# Crystals that contain aluminium: effective electron mass and band gap

The table below lists the effective electron mass and band gap of 7 crystals that contain aluminium, all calculated with PBEsol+D3(BJ)-ATM in the unnamed plane-wave code.

```
crystal,electron mass (mₑ),band gap (eV)
YAlO3 (Imma),0.77,4.36
YAlO3 (I4/mcm),0.62,3.63
YAlO3 (cubic perovskite),0.44,2.83
AlGaIn2O6 (P-6m2),0.24,1.90
Al2AsP (P3m1),0.35,1.48
Al3AsP2 (P3m1),0.31,1.18
AlGaIn2S6 (P-6m2),0.11,0.47
```

As a broad tendency, the crystals with the larger effective electron mass are also those with the larger band gap, but the tendency admits exceptions. Al2AsP is an exception: its effective electron mass is larger than that of AlGaIn2O6 (0.35 mₑ against 0.24 mₑ), yet its band gap is smaller, 1.48 eV against 1.90 eV.

If we separate the 3 crystals that contain yttrium from the rest, the mean effective electron mass is 0.61 mₑ in the first group and 0.25 mₑ in the second. The effective electron mass spans a range from 0.11 mₑ for AlGaIn2S6 up to 0.77 mₑ for YAlO3 (Imma).